### Worked example: density and mean nearest-neighbour distance for crystals of two elements

The density and mean nearest-neighbour distance of 10 crystals of two elements are given below. These values come from calculations with SevenNet-0 in SevenNet. The calculations do not produce the mean atomic mass. That value is fixed by the composition of each crystal.

| crystal | density (g/cm³) | mean atomic mass (u) | mean nearest-neighbour distance (Å) |
|---|---|---|---|
| MnP (Pnma) | 6.04 | 43.0 | 2.283 |
| Au2P3 (C2/m) | 8.27 | 97.4 | 2.281 |
| In2O3 (P2_1/m) | 7.32 | 55.5 | 2.189 |
| Si5Ge (Pmma) | 2.83 | 35.5 | 2.373 |
| CoSb2 (P2_1/c) | 8.19 | 100.8 | 2.534 |
| W3Mo (P2/m) | 16.63 | 161.9 | 2.734 |
| HfOs (CsCl type) | 17.67 | 184.4 | 2.823 |
| MnBe12 (I4/mmm) | 2.58 | 12.5 | 2.130 |
| FeSb2 (Pnnm) | 8.11 | 99.8 | 2.571 |
| Fe3C (Pnma) | 7.86 | 44.9 | 1.975 |

For HfOs the mean nearest-neighbour distance is 2.823 Å, the largest value in the table. For Fe3C it is 1.975 Å, the smallest value. Next we compare the mean atomic mass with the mean nearest-neighbour distance. Crystals with a higher mean atomic mass mostly have a larger mean nearest-neighbour distance as well. In2O3 and Si5Ge run against this tendency. Although In2O3 has the higher mean atomic mass (55.5 u, compared with 35.5 u for Si5Ge), its mean nearest-neighbour distance of 2.189 Å is smaller than the 2.373 Å of Si5Ge.